# Electron affinity, ionisation energy and band gap in a set of films with (10-10) faces

We calculated the electron affinity, ionisation energy and band gap of 9 films with (10-10) faces with PBEsol, using VASP 6.6.1. The table shows the results.

| crystal | crystal structure | film | electron affinity (eV) | ionisation energy (eV) | band gap (eV) |
|---|---|---|---|---|---|
| Sr2MgH5Cl(10-10) | – | 9 Å, Cl at the surface | 1.857 | 3.96 | 2.10 |
| Zn2CdSe3(10-10) | P6_3mc | 7.1 Å | 4.088 | 5.57 | 1.48 |
| NaLaTe2(10-10) | R-3m | 6.6 Å | 3.093 | 4.34 | 1.25 |
| AlAgO2(10-10) | P6_3/mmc | 7.5 Å | 4.066 | 5.21 | 1.14 |
| GaAs(10-10) | wurtzite | 10.4 Å | 3.965 | 4.91 | 0.95 |
| SiGe2Sn(10-10) | P6_3mc | 7.1 Å, H-capped | 3.811 | 4.49 | 0.68 |
| Sn3Te2Se(10-10) | P-3m1 | 7.6 Å | 4.449 | 4.85 | 0.40 |
| Li6SbAs(10-10) | R-3m | 3.9 Å | 2.195 | 2.45 | 0.25 |
| VAlC2(10-10) | P6_3mc | 14.3 Å | 5.154 | 5.18 | 0.00 |

As a tendency, the ionisation energy increases with the electron affinity, so crystals with a larger electron affinity mostly show a higher ionisation energy. Sn3Te2Se(10-10) goes against this tendency: its electron affinity is larger than that of AlAgO2(10-10) (4.449 eV against 4.066 eV), yet its ionisation energy is lower (4.85 eV against 5.21 eV). The comparison of VAlC2(10-10) and Zn2CdSe3(10-10) gives one more exception. For VAlC2(10-10), the electron affinity is 5.154 eV and the ionisation energy is 5.18 eV, while for Zn2CdSe3(10-10) they are 4.088 eV and 5.57 eV, so here the larger electron affinity comes with an ionisation energy that is lower.